Using PBEsol as implemented in GPAW 26.7.0, we obtain the maximum gap near the Fermi level and distance to the site's neighbours of 8 point defects in crystals that contain zirconium, shown in the table.

```
crystal    crystal structure                                                            defect  max. gap near the Fermi level (eV)  mean distance to neighbours (Å)
ZrHf2S6                    –                                 Sb-doped, sheet, cell of 27 atoms                                 0.4                             2.94
ZrSe2                      –                                 Bi-doped, sheet, cell of 36 atoms                                 0.5                             2.93
ZrPtGe          half-Heusler                                        Ag-doped, cell of 24 atoms                                 1.0                             2.68
ZrSn2S6                    –                                                    5.56% P, sheet                                 0.4                             2.65
Ba3Zr2O7              I4/mmm                                         F-doped, cell of 24 atoms                                 3.3                             2.32
ZrO2                    Ccce  Y-doped, +2% biaxial strain in the (110) plane, cell of 24 atoms                                 4.1                             2.27
ZrSiC2                   R3m                                        Hf-doped, cell of 28 atoms                                 1.1                             2.13
ZrHfGe2O8              I-4m2                                        Sb-doped, cell of 36 atoms                                 2.5                             1.93
```

The mean maximum gap near the Fermi level is 3.3 eV among the 3 crystals that contain oxygen and 0.7 eV among the others. The distance to the site's neighbours mostly decreases as the maximum gap near the Fermi level increases: a larger maximum gap near the Fermi level usually comes with a smaller distance to the site's neighbours. Compared with Hf-doped ZrSiC2, F-doped Ba3Zr2O7 has a larger maximum gap near the Fermi level (3.3 eV against 1.1 eV) but a larger distance to the site's neighbours (2.32 Å against 2.13 Å), contrary to the trend. Another exception involves Y-doped ZrO2 and Sb-doped ZrHfGe2O8. The maximum gap near the Fermi level of Y-doped ZrO2 is larger, at 4.1 eV compared with 2.5 eV, but its distance to the site's neighbours of 2.27 Å is larger than the 1.93 Å of Sb-doped ZrHfGe2O8.